Using VASP 6.6.1 with PBE+D3(BJ), we computed the layer spacing, effective hole mass and mean nearest-neighbour distance of 13 sheets that contain molybdenum. The results are listed in the table.

```json
[
  {"crystal": "MoSeS", "form": "3 layers", "layer spacing (Å)": 6.21, "hole mass (mₑ)": 1.0, "mean nearest-neighbour distance (Å)": 2.45},
  {"crystal": "Mo2Se3S", "form": "3 layers", "layer spacing (Å)": 6.28, "hole mass (mₑ)": 1.0, "mean nearest-neighbour distance (Å)": 2.46},
  {"crystal": "MoSe2", "form": "2 layers", "layer spacing (Å)": 6.36, "hole mass (mₑ)": 1.3, "mean nearest-neighbour distance (Å)": 2.53},
  {"crystal": "MoTeSe", "form": "4 layers", "layer spacing (Å)": 6.60, "hole mass (mₑ)": 0.7, "mean nearest-neighbour distance (Å)": 2.60},
  {"crystal": "WMo2Se3S3", "form": "2 layers", "layer spacing (Å)": 6.26, "hole mass (mₑ)": 1.1, "mean nearest-neighbour distance (Å)": 2.44},
  {"crystal": "WMoS4", "form": "2 layers", "layer spacing (Å)": 6.07, "hole mass (mₑ)": 0.9, "mean nearest-neighbour distance (Å)": 2.40},
  {"crystal": "Mo3Se2S4", "form": "2 layers", "layer spacing (Å)": 6.19, "hole mass (mₑ)": 1.0, "mean nearest-neighbour distance (Å)": 2.43},
  {"crystal": "W2MoSe2S4", "form": "2 layers", "layer spacing (Å)": 6.17, "hole mass (mₑ)": 1.0, "mean nearest-neighbour distance (Å)": 2.43},
  {"crystal": "WMoSe4", "form": "3 layers", "layer spacing (Å)": 6.39, "hole mass (mₑ)": 0.9, "mean nearest-neighbour distance (Å)": 2.53},
  {"crystal": "ZrMo2O8", "form": "2 layers", "layer spacing (Å)": 6.04, "hole mass (mₑ)": 5.3, "mean nearest-neighbour distance (Å)": 1.79},
  {"crystal": "MoS2", "form": "4 layers", "layer spacing (Å)": 6.01, "hole mass (mₑ)": 0.7, "mean nearest-neighbour distance (Å)": 2.40},
  {"crystal": "WMoSeS3", "form": "3 layers", "layer spacing (Å)": 6.16, "hole mass (mₑ)": 1.0, "mean nearest-neighbour distance (Å)": 2.42},
  {"crystal": "WMo3S8", "form": "2 layers", "layer spacing (Å)": 6.03, "hole mass (mₑ)": 1.0, "mean nearest-neighbour distance (Å)": 2.40}
]
```

MoTeSe came out with the largest layer spacing, 6.60 Å, and MoS2 with the smallest layer spacing, 6.01 Å. I found that a larger layer spacing usually went together with a larger mean nearest-neighbour distance.

ZrMo2O8 and MoS2 went against this. With 6.04 Å, ZrMo2O8 had a larger layer spacing than MoS2, which had 6.01 Å. Even so, the mean nearest-neighbour distance of ZrMo2O8, 1.79 Å, was smaller than that of MoS2, 2.40 Å. Splitting the table into the 9 crystals that contain selenium and the rest gave a mean layer spacing of 6.29 Å for the first group and 6.04 Å for the second. For ZrMo2O8 and WMo3S8, the layer spacing was nearly equal, 6.04 Å against 6.03 Å, yet the mean nearest-neighbour distance differed clearly, 1.79 Å against 2.40 Å.